## Crystals of space group Pm compared by shear modulus and density

Calculated with EAM in LAMMPS 22 Jul 2025, the shear modulus and density of 8 crystals of space group Pm are collected in the table below. Unlike the other columns, the mean atomic mass is taken from the formula rather than calculated.

```
crystal       shear modulus (GPa)  density (g/cm³)  mean atomic mass (u)
Co3Ni3Pt2                    58.8            12.90                    93
FeCo2NiPd4                   54.3            10.34                    82
Fe2Ni8PdPt                   62.4            10.59                    74
FeCo2Ni3Pd2                  55.2             9.55                    70
Fe3Co4Pd                     64.2             9.04                    64
Fe3CoNi4                     52.9             8.54                    58
Fe7Co4Ni3                    44.6             8.37                    57
Al2Co3Ni2Cu3                 41.8             7.35                    54
```

Shear modulus and density tend to rise together here, with some exceptions. One exception: Fe3Co4Pd has the higher shear modulus (64.2 GPa against 58.8 GPa for Co3Ni3Pt2), yet its density (9.04 g/cm³) is lower than that of Co3Ni3Pt2 (12.90 g/cm³). Shear modulus ranges from 41.8 GPa for Al2Co3Ni2Cu3 up to 64.2 GPa for Fe3Co4Pd. Splitting the table, the 4 crystals that contain palladium average 59.0 GPa in shear modulus, while the remaining ones average 49.5 GPa. Some of these crystals exist only on paper, and calculations like these do not tell which ones can be made.